## Results for crystals of space group P6_3/mmc that contain nitrogen: minimum direct gaps

We calculated the minimum direct gaps of 6 crystals of space group P6_3/mmc that contain nitrogen with LDA, running FLEUR, and the values are set out in the table below. Before these calculations, the structures had been relaxed with a different method, r2SCAN. The mean atomic mass was not a result of the calculations. It followed directly from the formula.

\begin{tabular}{lrr}
\hline
crystal & minimum direct gap (eV) & mean atomic mass (u) \\
\hline
MgMoN2 & 1.58 & 37 \\
ZnWN2 & 1.58 & 69 \\
YN & 0.87 & 51 \\
ScN & 1.04 & 29 \\
Li3N & 2.14 & 9 \\
MgWN2 & 1.69 & 59 \\
\hline
\end{tabular}

In this table, knowing the mean atomic mass of a crystal said little about its minimum direct gap. The minimum direct gap ranged from 0.87 eV for YN to 2.14 eV for Li3N.